The table that follows gathers 9 films with (110) faces together with their surface energy, work function, mean nearest-neighbour distance and density of states near the Fermi level. The values are not measured but calculated, with PBE as implemented in SIESTA.

| crystal | crystal structure | film | surface energy (J/m²) | work function (eV) | mean nearest-neighbour distance (Å) | DOS within 0.2 eV of the Fermi level (states/eV per atom) |
|---|---|---|---|---|---|---|
| Li2LuIn(110) | Heusler | 9.6 Å | 1.014 | 2.7 | 2.92 | 0.7 |
| MgRh(110) | CsCl type | 8.8 Å | 1.629 | 3.9 | 2.69 | 1.0 |
| AlCu(110) | P4/mmm | 4.1 Å | 1.331 | 4.1 | 2.63 | 0.4 |
| Cu(110) | fcc | 8.9 Å | 1.908 | 4.2 | 2.52 | 0.3 |
| Ta(110) | bcc | 16.3 Å | 2.574 | 4.3 | 2.83 | 1.3 |
| VNi2(110) | Immm | 10.2 Å | 2.530 | 4.5 | 2.45 | 1.0 |
| Ni2SiGe(110) | Pmm2 | 6.9 Å | 0.924 | 4.5 | 2.36 | 0.4 |
| AlNi(110) | CsCl type | 14.2 Å | 1.738 | 4.5 | 2.48 | 0.5 |
| IrRu(110) | P4/mmm | 3.8 Å | 3.300 | 4.8 | 2.57 | 1.9 |

I find that mean nearest-neighbour distance and work function tend to move in opposite directions: where the mean nearest-neighbour distance is larger, the work function is usually smaller. Consider Ta(110) and AlCu(110). The mean nearest-neighbour distance is 2.83 Å for Ta(110) and 2.63 Å for AlCu(110), so Ta(110) has the larger mean nearest-neighbour distance. Its work function, however, is larger: 4.3 eV, as against 4.1 eV. No crystal in the table exceeds Li2LuIn(110) in mean nearest-neighbour distance (2.92 Å), and none falls below Ni2SiGe(110) (2.36 Å).